For 10 crystals of two elements, the minimum direct gap and formation energy were calculated with PW91 in GPAW 26.7.0, and the table gathers the results.

\begin{tabular}{lrrr}
\hline
crystal & structure & minimum direct gap (eV) & formation energy (eV/atom) \\
\hline
GaN & NiAs type & 1.3 & 0.1168 \\
GeO2 & P3\_221 & 3.2 & -1.5946 \\
CsI & CsCl type & 3.8 & -1.6796 \\
ZnSe & wurtzite & 1.2 & -0.7243 \\
AlSb & wurtzite & 1.0 & -0.2091 \\
GeO2 & I4\_1/amd & 2.5 & -1.5761 \\
BP & wurtzite & 2.8 & -0.4257 \\
MgO & rock salt & 4.6 & -2.7607 \\
RbI & CsCl type & 3.6 & -1.6085 \\
TlI & CsCl type & 2.0 & -0.7315 \\
\hline
\end{tabular}

The highest formation energy in the table belongs to GaN, at 0.1168 eV/atom, and the lowest formation energy to MgO, at -2.7607 eV/atom. Crystals with a larger minimum direct gap tend to have a lower formation energy. BP and TlI do not fit the pattern. The minimum direct gap of BP, 2.8 eV, is larger than that of TlI, 2.0 eV, but its formation energy is higher: -0.4257 eV/atom versus -0.7315 eV/atom. Splitting the table helps: the 3 entries that contain oxygen average -1.9771 eV/atom in formation energy, the remaining ones -0.7517 eV/atom.